Calculations with PBE in SIESTA provided the density and mean nearest-neighbour distance of the 10 crystals of space group P6_222 listed here. Unlike the other columns, the mean atomic mass requires no calculation beyond the formula.

| crystal | density (g/cm³) | mean nearest-neighbour distance (Å) | mean atomic mass (u) |
|---|---|---|---|
| TiO2 | 2.2 | 1.820 | 27 |
| SiO2 | 2.4 | 1.630 | 20 |
| CO2 | 2.9 | 1.406 | 15 |
| GeO2 | 3.4 | 1.777 | 35 |
| SnO2 | 3.6 | 1.979 | 50 |
| NbSi2 | 5.6 | 2.593 | 50 |
| NbGa2 | 7.5 | 2.713 | 77 |
| WSi2 | 9.7 | 2.583 | 80 |
| NbPb2 | 11.7 | 3.044 | 169 |
| LaPt2B | 12.5 | 2.379 | 135 |

The mean atomic mass and the mean nearest-neighbour distance tend to rise together: a higher mean atomic mass usually comes with a larger mean nearest-neighbour distance. LaPt2B and NbSi2 run against this tendency. The mean atomic mass is 135 u for LaPt2B and 50 u for NbSi2, but the mean nearest-neighbour distance of LaPt2B, 2.379 Å, is smaller than that of NbSi2, 2.593 Å.